I calculated the maximum gap near the Fermi level and substitution energy of 9 chlorine-doped crystals with PBE, using SIESTA 5.4.2, and the values are collected in the table below.

```
crystal,crystal structure,defect,max. gap near the Fermi level (eV),substitution energy (eV)
ZrO2,P2_1/c,"Cl-doped, cell of 24 atoms",3.615,4.79
Ba2SrHf3O9,Cmmm,"Cl-doped, cell of 30 atoms",3.304,4.68
Sc2H3F3,R32,"Cl-doped, cell of 32 atoms",3.220,2.64
Mg2SeS,P3m1,"Cl-doped, cell of 32 atoms",2.564,1.02
Zn4SeS3,Amm2,"Cl-doped, cell of 32 atoms",1.854,1.14
HfSnO4,Cmmm,"Cl-doped, cell of 24 atoms",1.507,3.13
Zn3Se2S,P3m1,"Cl-doped, cell of 24 atoms",1.369,1.07
ZnTe,zinc blende,"Cl-doped, cell of 32 atoms",1.119,0.63
GeSe2,I-42d,"Cl-doped, cell of 24 atoms",0.864,0.09
```

Where the substitution energy is higher, the maximum gap near the Fermi level is mostly larger as well. Cl-doped HfSnO4 and Cl-doped Mg2SeS don't fit the trend. Although Cl-doped HfSnO4 has the higher substitution energy (3.13 eV versus 1.02 eV), its maximum gap near the Fermi level is smaller: 1.507 eV against 2.564 eV.

I averaged the substitution energy separately: 4.20 eV for the 3 crystals that contain oxygen, and 1.10 eV for the rest. I get the highest substitution energy for Cl-doped ZrO2 (4.79 eV) and the lowest substitution energy for Cl-doped GeSe2 (0.09 eV). The defect energies assume neutral defects and atoms exchanged with the pure elements.